## Calculated density, lattice parameter a and formation energy of crystals of space group P6_3/m

Below are the density, lattice parameter a and formation energy of 9 crystals of space group P6_3/m, obtained from PBEsol calculations in GPAW. The mean atomic mass is independent of the calculations, being determined by the formula.

| crystal | density (g/cm³) | mean atomic mass (u) | a (Å) | formation energy (eV/atom) |
|---|---|---|---|---|
| Si3N4 | 3.151 | 20.0 | 7.6479 | -1.1729 |
| NaMo3Se3 | 6.368 | 78.3 | 8.5976 | -0.6513 |
| InMo3Se3 | 7.162 | 91.4 | 8.7447 | -0.4410 |
| RbMo3Te3 | 6.606 | 108.0 | 9.8025 | -0.4931 |
| Sn3N4 | 5.934 | 58.9 | 8.8138 | 0.2019 |
| YCl3 | 3.551 | 48.8 | 7.3015 | -2.3810 |
| TlMo3Te3 | 8.340 | 125.0 | 9.3939 | -0.2731 |
| Ge3N4 | 5.176 | 39.1 | 8.0937 | -0.1418 |
| Sr3AlN3 | 4.182 | 47.4 | 7.5537 | -0.8627 |

Ordered by formation energy, the crystals fall roughly into the same order of lattice parameter a. One departure from this trend concerns Ge3N4 and RbMo3Te3. Although the formation energy of Ge3N4 is higher (-0.1418 eV/atom versus -0.4931 eV/atom), its lattice parameter a is smaller (8.0937 Å versus 9.8025 Å).

The formation energy increases steadily down the group in Si3N4 -1.1729 eV/atom, Ge3N4 -0.1418 eV/atom, Sn3N4 0.2019 eV/atom. No crystal in the table exceeds Sn3N4 in formation energy, at 0.2019 eV/atom, and none falls below YCl3, at -2.3810 eV/atom.